Below are 9 crystals of the NiAs type. The maximum atomic spin moment, Fermi velocity and degree of spin polarisation near the Fermi level shown for them are PBE results from Quantum ESPRESSO.

| crystal | max. spin moment of an atom (μB) | mean Fermi velocity (×10⁵ m/s) | degree of spin polarisation (%) |
|---|---|---|---|
| MnPd | 3.8 | 4.949 | 46.83 |
| MnSb | 3.2 | 4.273 | 5.94 |
| FePd | 3.0 | 3.488 | 66.12 |
| MnAs | 3.0 | 3.567 | 18.38 |
| VSe | 2.1 | 2.658 | 51.76 |
| MnP | 2.0 | 3.175 | 15.21 |
| CoIr | 1.8 | 3.082 | 17.96 |
| FeGe | 1.8 | 3.285 | 26.69 |
| NiPd | 0.9 | 2.200 | 80.16 |

In the table, MnPd has the largest maximum atomic spin moment. That value is 3.8 μB. At the other end sits NiPd, with 0.9 μB. The Fermi velocity and the maximum atomic spin moment tend to move together. A higher Fermi velocity usually comes with a larger maximum atomic spin moment. There can be exceptions. FeGe and VSe break the pattern. The Fermi velocity of FeGe is higher: 3.285 ×10⁵ m/s against 2.658 ×10⁵ m/s. But its maximum atomic spin moment is smaller: 1.8 μB against 2.1 μB. Now follow one group down the periodic table: MnP 2.0 μB, MnAs 3.0 μB, MnSb 3.2 μB. Only one element changes. The maximum atomic spin moment rises at each step. Group the crystals. The 4 that contain manganese have a mean maximum atomic spin moment of 3.0 μB. The remaining ones have a mean of 1.9 μB.